Table of density, formation energy and volume per atom for crystals of space group Ibam

The following table covers 14 crystals of space group Ibam and gives their density, formation energy and volume per atom as calculated with MACE-MPA-0 in MACE. The mean atomic mass column reflects the formula of each crystal, not a computed value.

```
crystal     density (g/cm³)  formation energy (eV/atom)  mean atomic mass (u)  volume per atom (Å³)
K2NaAlAs2              2.81                       -0.58                    46                 27.37
Sr2HgBi2               7.17                       -0.66                   159                 36.75
NaAlHg2As2             6.39                       -0.16                   100                 26.02
Ba2I2O                 4.85                       -2.34                   109                 37.30
Cs2SiP2                3.59                       -0.50                    71                 32.90
Sr2SCl2                2.67                       -2.30                    56                 34.59
ZnSnO3                 4.22                       -1.49                    46                 18.26
Sr2I2O                 4.49                       -2.31                    89                 32.94
Na2ZnS2                2.70                       -0.99                    35                 21.61
ZnGeO3                 4.22                       -1.70                    37                 14.63
WSiGe                 10.94                       -0.14                    95                 14.39
Na2ZnO2                3.43                       -1.47                    29                 13.88
Na2ZnSe2               3.65                       -0.95                    54                 24.53
Li3FeN2                3.12                       -0.42                    17                  9.27
```

Crystals with a larger volume per atom mostly have a higher mean atomic mass as well. The trend fails for K2NaAlAs2 against WSiGe: K2NaAlAs2 leads in volume per atom (27.37 Å³ against 14.39 Å³), but its mean atomic mass is lower (46 u against 95 u). NaAlHg2As2 and Sr2SCl2 form another counterexample. Sr2SCl2 carries the larger volume per atom of the two, 34.59 Å³ to 26.02 Å³, yet Sr2SCl2 ends up with a lower mean atomic mass, 56 u versus 100 u.